Calculations with SevenNet-0 in SevenNet 0.13.0 provided the maximum shift of a host atom, defect formation energy and outward shift of the neighbours of the 12 point defects in crystals that contain yttrium collected in the following table.

```
crystal    crystal structure                                                      defect  max. shift of a host atom (Å)  defect formation energy (eV)  mean outward shift of neighbours (Å)
LuYTa2O8                  C2           Lu-on-Ta antisite (site 1 of 2), cell of 24 atoms                           0.26                           3.5                                   0.2
YAlO3                   Imma                                 Y vacancy, cell of 39 atoms                           0.23                          11.6                                   0.2
Y2ScAlN4                 R3m                                Sc vacancy, cell of 31 atoms                           0.18                           8.1                                   0.2
La3YO6                  P3m1                   O vacancy (site 5 of 6), cell of 29 atoms                           0.29                           6.2                                   0.2
YSc2Al2N5                R3m                  Sc vacancy (site 1 of 2), cell of 39 atoms                           0.16                           7.8                                   0.1
Lu2YF9                 P-3m1                                Lu vacancy, cell of 35 atoms                           1.57                          17.3                                   0.1
LuYF6                  Fm-3m                                 F vacancy, cell of 31 atoms                           0.18                           5.8                                   0.1
LaYTe6                     –  Te vacancy (next to 4 Te and 2 Y), sheet, cell of 31 atoms                           0.12                           0.3                                   0.0
Y2ZnRh                P4/mmm                         Rh-on-Zn antisite, cell of 32 atoms                           0.06                          −0.8                                  −0.1
YScN2                   C2/m            Sc-on-Y antisite (site 2 of 2), cell of 24 atoms                           0.06                          −0.4                                  −0.1
YSc2InN4                P2/m                          Sc-on-Y antisite, cell of 32 atoms                           0.07                          −0.4                                  −0.1
Y3Sc2GaN6               P3m1            Sc-on-Y antisite (site 3 of 3), cell of 36 atoms                           0.10                          −0.5                                  −0.1
```

Crystals with a larger maximum shift of a host atom generally have a higher defect formation energy as well, although the relation is not strict. The Lu-on-Ta antisite in LuYTa2O8 and the Sc vacancy in YSc2Al2N5 do not follow the tendency. The maximum shift of a host atom is 0.26 Å for the Lu-on-Ta antisite in LuYTa2O8 and 0.16 Å for the Sc vacancy in YSc2Al2N5, so larger for the Lu-on-Ta antisite in LuYTa2O8, while the defect formation energy of the Lu-on-Ta antisite in LuYTa2O8 (3.5 eV) is lower than that of the Sc vacancy in YSc2Al2N5 (7.8 eV). On average, the defect formation energy is 9.2 eV for the 3 crystals that contain aluminium and 3.4 eV for the others.